## Calculated Fermi velocities of crystals that contain palladium

We calculated the Fermi velocities of 6 crystals that contain palladium. The calculations used WC and were run in Elk 10.4.9. The crystal structures were relaxed beforehand with another method, PBE. The calculations do not give the mean atomic mass. It is derived from the formula of each crystal.

| crystal | structure | mean atomic mass (u) | mean Fermi velocity (×10⁵ m/s) |
|---|---|---|---|
| Ni2PdSn | Heusler | 85.6 | 5.575 |
| MnPd3 | Cu3Au type | 93.5 | 3.346 |
| FePd3 | Cu3Au type | 93.8 | 3.005 |
| Pd3Pt | Cu3Au type | 128.6 | 2.672 |
| Pd3Ge | Cu3Au type | 98.0 | 2.490 |
| CuPd3 | Pmmm | 95.7 | 2.283 |

The highest Fermi velocity belongs to Ni2PdSn, at 5.575 ×10⁵ m/s. The lowest belongs to CuPd3, at 2.283 ×10⁵ m/s. Crystals with a higher mean atomic mass mostly have a lower Fermi velocity. Compare Pd3Pt with CuPd3. The mean atomic mass is 128.6 u for Pd3Pt and 95.7 u for CuPd3. The Fermi velocity is 2.672 ×10⁵ m/s for Pd3Pt and 2.283 ×10⁵ m/s for CuPd3, so it is higher for the crystal with the higher mean atomic mass.